We consider here 14 crystals of three elements, whose formation energy and mean nearest-neighbour distance were computed with PBE in VASP and are listed in the table that follows. The mean atomic mass requires no calculation, being determined by the composition.

| crystal | formation energy (eV/atom) | mean nearest-neighbour distance (Å) | mean atomic mass (u) |
|---|---|---|---|
| LiGeB4 (Pmmm) | 0.2308 | 1.992 | 20.5 |
| Mn2CoNi (P2/m) | 0.1350 | 2.432 | 56.9 |
| Cu4AgRh (Cm) | 0.0988 | 2.582 | 77.5 |
| GeSnSe4 (Cmmm) | -0.0220 | 2.633 | 84.5 |
| CoPdSe2 (R-3m) | -0.1579 | 2.375 | 80.8 |
| SnPb3Se4 (Pm-3m) | -0.5251 | 3.091 | 132.0 |
| ZnAl3Pt12 (P4/mmm) | -0.5957 | 2.754 | 155.5 |
| NbVN (P3m1) | -0.8388 | 2.066 | 52.6 |
| CdSO4 (Pmn2_1) | -1.3637 | 1.622 | 34.7 |
| MgCd2O3 (P3m1) | -1.5157 | 2.105 | 49.5 |
| LuY2N3 (Immm) | -1.7420 | 2.417 | 65.8 |
| Sc6AlN7 (R-3m) | -1.7818 | 2.224 | 28.2 |
| Si3GeO8 (P2/m) | -2.3449 | 1.803 | 23.7 |
| ZrSiO4 (I4_1/amd) | -3.1490 | 1.725 | 30.6 |

In most cases, the crystal with the higher mean atomic mass of a given pair is also the one with the larger mean nearest-neighbour distance. The tendency does not hold for CdSO4 and LiGeB4. Although the mean atomic mass of CdSO4 is higher (34.7 u as against 20.5 u), its mean nearest-neighbour distance of 1.622 Å is smaller than the 1.992 Å of LiGeB4. Of the crystals in the table, SnPb3Se4 has the largest mean nearest-neighbour distance, at 3.091 Å, and CdSO4 the smallest, at 1.622 Å.